This table covers 16 crystals of space group P3m1. The elastic constant C11 and maximum zone-centre phonon frequency without LO shift shown for each were calculated with PET-OMAD-S, with UPET 0.3.1 as the code.

| crystal | C11 (GPa) | max. phonon at Γ, no LO shift (cm⁻¹) |
|---|---|---|
| InCuAu2 | 129.94 | 205.30 |
| Si4GeC5 | 450.84 | 893.15 |
| Al6Cu3Ir | 199.94 | 376.38 |
| AuPdSnSb | 123.72 | 187.99 |
| Hf5NbAl2C4 | 302.89 | 622.35 |
| CdSiN2 | 232.04 | 1064.19 |
| AlIn2AsP2 | 111.91 | 413.79 |
| Ga3InB2P6 | 148.47 | 687.41 |
| V3Al2WC2 | 315.23 | 698.78 |
| Ga6SbAs2P3 | 114.83 | 355.67 |
| Mg3Pb3SeS5 | 97.24 | 319.68 |
| MgSnAs2 | 73.28 | 324.47 |
| TiAlCu | 167.95 | 290.69 |
| MgSiN2 | 296.86 | 1028.66 |
| TaWMo3N5 | 515.21 | 545.32 |
| Al2Ga3InP6 | 131.34 | 443.65 |

Broadly speaking, the crystals whose elastic constant C11 is higher are also the ones whose maximum zone-centre phonon frequency without LO shift is higher. For TiAlCu against AlIn2AsP2 it works the other way: the higher elastic constant C11 belongs to TiAlCu (167.95 GPa against 111.91 GPa), but the maximum zone-centre phonon frequency without LO shift of TiAlCu is lower (290.69 cm⁻¹ against 413.79 cm⁻¹).

We see this again when comparing TaWMo3N5 with CdSiN2. The elastic constant C11 is 515.21 GPa for TaWMo3N5 and 232.04 GPa for CdSiN2, and the maximum zone-centre phonon frequency without LO shift is 545.32 cm⁻¹ and 1064.19 cm⁻¹ respectively, so TaWMo3N5 combines the higher elastic constant C11 with the lower maximum zone-centre phonon frequency without LO shift of the two. The mean elastic constant C11 is 356.32 GPa for the group of 3 crystals that contain carbon, against 180.21 GPa outside that group. The highest elastic constant C11 in the table belongs to TaWMo3N5 (515.21 GPa), and the lowest to MgSnAs2 (73.28 GPa). One limit to keep in mind: calculations of this kind do not show whether a crystal can be made, and some of these exist only on paper.